The following table gives Poisson's ratio, mean nearest-neighbour distance and minimum optical phonon frequency for 9 elemental crystals. These are calculated values, obtained with GPAW at the PBEsol level.

| crystal | structure | Poisson's ratio | mean nearest-neighbour distance (Å) | min. optical phonon at Γ (cm⁻¹) |
|---|---|---|---|---|
| S | P3_221 | 0.26 | 2.08 | 120.71 |
| Ge | Ia-3 | 0.25 | 2.46 | 72.16 |
| Mg | P6_3/mmc | 0.28 | 3.15 | 88.57 |
| Se | P3_221 | 0.23 | 2.44 | 128.42 |
| Se | P3_121 | 0.22 | 2.44 | 128.74 |
| Pb | hcp | 0.39 | 3.44 | 26.90 |
| Sn | I4_1/amd | 0.37 | 3.01 | 45.10 |
| C | R-3 | 0.05 | 1.49 | 720.52 |
| Ti | P6/mmm | 0.27 | 2.67 | 138.97 |

For minimum optical phonon frequency, the extremes are C at 720.52 cm⁻¹ and Pb at 26.90 cm⁻¹, the former being the highest and the latter the lowest in the table. There is a general tendency for the Poisson's ratio to be lower where the minimum optical phonon frequency is higher. This does not hold for every pair. Ti has the higher minimum optical phonon frequency (138.97 cm⁻¹ against 72.16 cm⁻¹ for Ge), yet its Poisson's ratio is higher: 0.27 against 0.25.